Table of electron affinity, mean nearest-neighbour distance and band gap for films with (100) faces

The calculations covered 14 films with (100) faces. They were done in VASP with PBE. The table records the electron affinity, mean nearest-neighbour distance and band gap for each.

| crystal | crystal structure | film | electron affinity (eV) | mean nearest-neighbour distance (Å) | band gap (eV) |
|---|---|---|---|---|---|
| YTaO4(100) | I-4m2 | 4.0 Å | 2.63 | 1.969 | 4.4 |
| SiO2(100) | I4_1/amd | 5.3 Å | 2.99 | 1.694 | 3.9 |
| MgTa2O6(100) | P4_2/mnm | 4.8 Å | 4.73 | 1.893 | 3.3 |
| LaTi2TaO8(100) | I-4m2 | 7.1 Å | 3.70 | 1.877 | 3.1 |
| MgSnO2(100) | P4/nmm | 6.2 Å | 3.56 | 2.022 | 1.9 |
| SnSiO4(100) | – | 9 Å, O at the surface | 5.55 | 1.767 | 1.8 |
| GaInO3(100) | C2/m | 6.5 Å | 4.96 | 1.937 | 1.8 |
| Cd3TeSeS(100) | Imm2 | 4.4 Å | 3.77 | 2.580 | 1.6 |
| Cd2HgTe3(100) | I-4m2 | 4.7 Å | 3.81 | 2.789 | 1.5 |
| Ga4InP5(100) | Imm2 | 7.9 Å | 4.02 | 2.378 | 1.3 |
| Al2SeS(100) | Pmn2_1 | 11.2 Å | 4.05 | 2.301 | 1.2 |
| Pb5SeS4(100) | C2/m | 6.2 Å | 3.94 | 2.746 | 0.7 |
| AgInTe2(100) | P-42_1m | 3.7 Å | 4.47 | 2.734 | 0.5 |
| Ga4InAs5(100) | Imm2 | 6.2 Å | 4.57 | 2.498 | 0.4 |

We saw a tendency in the table. Where the mean nearest-neighbour distance was larger, the band gap was mostly smaller. YTaO4(100) went against this. Its mean nearest-neighbour distance was larger than that of SnSiO4(100) (1.969 Å against 1.767 Å). Yet its band gap was larger: 4.4 eV against 1.8 eV. The 3 crystals that contain tantalum had a mean band gap of 3.6 eV. The others averaged 1.5 eV. Compare YTaO4(100) with GaInO3(100). Their mean nearest-neighbour distance values were close, 1.969 Å and 1.937 Å. Their band gap values, 4.4 eV and 1.8 eV, were clearly apart. YTaO4(100) had the largest band gap in the table, 4.4 eV. Ga4InAs5(100) had the smallest, 0.4 eV.